For 12 crystals of space group I-42m, the minimum optical phonon frequency, density and mean nearest-neighbour distance were calculated with HSE06 using the unnamed code, and the results are collected in the table below.

```
crystal     min. optical phonon at Γ (cm⁻¹)  density (g/cm³)  mean nearest-neighbour distance (Å)
ZnAl2Se4                                 91            4.270                                2.418
Zn2InCuS4                                83            4.379                                2.358
NaZn2AlTe4                               43            4.553                                2.682
LiAlCd2Se4                               57            4.579                                2.486
Mg2GaAgTe4                               41            4.727                                2.699
AlGaIn2Se4                              −41            5.085                                2.602
HfZnCu2S4                                67            5.121                                2.349
AlCd2AgSe4                               38            5.219                                2.500
ZnCu2PbS4                                69            5.269                                2.355
Zn2GaAgSe4                               49            5.375                                2.462
AlGaIn2Te4                              −26            5.629                                2.827
Zn2GaCuTe4                               58            5.674                                2.623
```

Crystals with a larger mean nearest-neighbour distance generally have a lower minimum optical phonon frequency, although the trend is not without exceptions. Compare ZnAl2Se4 with HfZnCu2S4: the former has the larger mean nearest-neighbour distance, at 2.418 Å against 2.349 Å, but its minimum optical phonon frequency of 91 cm⁻¹ is higher than the 67 cm⁻¹ of HfZnCu2S4. The minimum optical phonon frequency ranges from −41 cm⁻¹ for AlGaIn2Se4 to 91 cm⁻¹ for ZnAl2Se4. The 7 crystals that contain zinc have a mean minimum optical phonon frequency of 66 cm⁻¹, compared with 14 cm⁻¹ for the rest.

In the table of phonon frequencies, negative entries stand for imaginary frequencies. Any such entry means that the structure is not stable as given.